A table of Poisson's ratio, transverse speed of sound, elastic constant C44 and elastic constant C11 for crystals that contain rhodium

This table collects calculated values for 16 crystals that contain rhodium. The properties shown are Poisson's ratio, transverse speed of sound, elastic constant C44 and elastic constant C11, and every value comes from MACE-MPA-0 calculations in MACE.

| crystal | Poisson's ratio | transverse speed of sound (km/s) | C44 (GPa) | C11 (GPa) |
|---|---|---|---|---|
| AuRhBi4 (I422) | 0.4324 | 0.90 | 5.87 | 95.1 |
| Rh3Pb2Te2 (R-3m) | 0.2899 | 1.74 | 33.45 | 110.5 |
| Li4MgRh2Pb (R3m) | 0.3337 | 1.84 | 16.07 | 98.1 |
| Li4ZnRh2Pb (R3m) | 0.3397 | 1.85 | 18.37 | 115.1 |
| PtRhW6 (P4/mmm) | 0.3844 | 1.95 | 92.42 | 344.6 |
| Rh2Sb (antifluorite) | 0.3519 | 2.21 | 44.44 | 220.7 |
| Zr2AuRhSn2 (R3m) | 0.3183 | 2.33 | 44.82 | 185.2 |
| PtRhSi (half-Heusler) | 0.3316 | 2.54 | 56.99 | 365.5 |
| FeNi2Rh (P3m1) | 0.3208 | 2.83 | 62.97 | 298.9 |
| Zr3Al3Cu2Rh (P-62m) | 0.2970 | 2.91 | 73.12 | 172.1 |
| MnCoRh6 (P-6m2) | 0.2974 | 3.00 | 74.15 | 395.0 |
| TaCo2Rh (P4/mmm) | 0.2861 | 3.24 | 165.81 | 410.6 |
| Rh2P (antifluorite) | 0.3111 | 3.29 | 68.37 | 469.7 |
| Co2Rh (CdI2 type) | 0.2747 | 3.47 | 105.30 | 412.4 |
| NbAl5Rh4 (P4/mmm) | 0.2911 | 3.49 | 116.64 | 293.6 |
| Al3CoRh (P3m1) | 0.2817 | 3.62 | 74.28 | 221.2 |

Comparing any two crystals in the table, the one with the higher transverse speed of sound will usually have the higher elastic constant C44 too. This is a general pattern rather than a rule without exceptions. One exception is given by FeNi2Rh and PtRhW6, with values of transverse speed of sound of 2.83 km/s and 1.95 km/s and values of elastic constant C44 of 62.97 GPa and 92.42 GPa. Here the crystal with the higher transverse speed of sound, FeNi2Rh, has the lower elastic constant C44. Let us look at one more case that does not follow the pattern. For Al3CoRh the transverse speed of sound is 3.62 km/s and for TaCo2Rh it is 3.24 km/s, so Al3CoRh has the higher transverse speed of sound. Even so, its elastic constant C44 of 74.28 GPa is lower than the value of 165.81 GPa for TaCo2Rh. The crystal with the highest transverse speed of sound is Al3CoRh (3.62 km/s), and the one with the lowest transverse speed of sound is AuRhBi4 (0.90 km/s).